For 12 crystals that contain phosphorus, the density of states near the Fermi level and mean nearest-neighbour distance below were calculated with r2SCAN in VASP 6.6.1. The formula alone fixes the mean atomic mass, so it is not a result of the calculations.

| crystal | DOS within 0.2 eV of the Fermi level (states/eV per atom) | mean atomic mass (u) | mean nearest-neighbour distance (Å) |
|---|---|---|---|
| InPt5P (P4/mmm) | 0.2 | 160.2 | 2.54 |
| TaCr2WP4 (Amm2) | 0.4 | 74.1 | 2.38 |
| BaFe2AsP (I4mm) | 0.6 | 71.0 | 2.44 |
| In2SbP (R3m) | 0.0 | 95.6 | 2.63 |
| TaNb3AsP3 (Cm) | 0.1 | 78.4 | 2.54 |
| ZnSiP2 (P3m1) | 0.2 | 38.9 | 2.25 |
| In2PTe (R-3m) | 0.2 | 97.1 | 2.85 |
| Cu3PSe4 (P-43m) | 0.3 | 67.2 | 2.35 |
| CaTaPd4P4 (C2/m) | 0.2 | 77.1 | 2.38 |
| Co2P (antifluorite) | 0.5 | 49.6 | 2.21 |
| BSbP2 (P3m1) | 0.2 | 48.6 | 2.10 |
| In2BSb2P (I-4m2) | 0.0 | 85.8 | 2.47 |

At 2.85 Å, the mean nearest-neighbour distance of In2PTe is the largest. At 2.10 Å, that of BSbP2 is the smallest. As a tendency, the mean atomic mass is higher where the mean nearest-neighbour distance is larger. BaFe2AsP breaks this tendency: its mean nearest-neighbour distance is larger than that of CaTaPd4P4 (2.44 Å against 2.38 Å), yet its mean atomic mass is lower (71.0 u against 77.1 u). These results say nothing about whether each crystal can be made. Some exist only on paper.